Using Quantum ESPRESSO 7.5 with BLYP, I obtained the minimum direct gap, mean nearest-neighbour distance and density of 9 crystals that contain oxygen, listed in the table below. Note on the mean atomic mass: it follows from the formula and does not depend on the calculations.

```
crystal      structure  mean atomic mass (u)  minimum direct gap (eV)  mean nearest-neighbour distance (Å)  density (g/cm³)
Al2O3             R-3c                  20.4                    5.776                                1.887             3.77
SiO2            P6_322                  20.0                    5.426                                1.627             1.99
YAl3O6              R3                  26.6                    4.967                                1.932             4.33
LaOF            P4/nmm                  58.0                    4.535                                2.511             5.68
LaOF              R-3m                  58.0                    4.193                                2.497             5.75
AlGaCu2O4        P-3m1                  36.0                    1.887                                1.921             5.34
ScGaCu2O4        P-3m1                  38.2                    1.262                                1.930             5.01
ZnO           wurtzite                  40.7                    0.797                                2.017             5.33
ZnO        zinc blende                  40.7                    0.700                                2.019             5.33
```

The mean nearest-neighbour distance and the mean atomic mass mostly rise together in this table: a larger mean nearest-neighbour distance usually goes with a higher mean atomic mass. For YAl3O6 and AlGaCu2O4, the trend is reversed: YAl3O6 has the larger mean nearest-neighbour distance of the two (1.932 Å and 1.921 Å), but the mean atomic mass of YAl3O6 (26.6 u) is lower than that of AlGaCu2O4 (36.0 u). The mean nearest-neighbour distance of Al2O3 (1.887 Å) is close to that of AlGaCu2O4 (1.921 Å), whereas the mean atomic mass is 20.4 u for Al2O3 and 36.0 u for AlGaCu2O4. In this set, the mean nearest-neighbour distance is largest for LaOF (P4/nmm) and smallest for SiO2.

I note that BLYP usually overestimates volumes slightly, which makes the densities slightly too low.